Calculated with PBE in VASP 6.6.1, the electron affinity, band gap and mean nearest-neighbour distance of 6 films that contain lithium are collected in the table below.

```
crystal,crystal structure,film,electron affinity (eV),band gap (eV),mean nearest-neighbour distance (Å)
LiCl(001),rock salt,7.7 Å,1.293,5.758,2.51
LiAgF2(110),I-42d,9.2 Å,4.356,1.874,1.93
Li2S(111),antifluorite,9.9 Å,1.109,3.583,2.44
Li2O(311),antifluorite,12.6 Å,1.542,2.686,1.89
NaLiC2(100),Imm2,6.1 Å,1.666,3.358,1.81
Na2LiF3(10-10),P-3m1,11.0 Å,1.572,5.088,2.05
```

Where the mean nearest-neighbour distance is larger, the band gap is usually larger too. Compare LiAgF2(110) and NaLiC2(100). Although the mean nearest-neighbour distance of LiAgF2(110) is larger (1.93 Å against 1.81 Å), its band gap (1.874 eV) is smaller than the 3.358 eV of NaLiC2(100). Among these crystals, LiCl(001) has the largest band gap, at 5.758 eV, while LiAgF2(110) has the smallest, at 1.874 eV.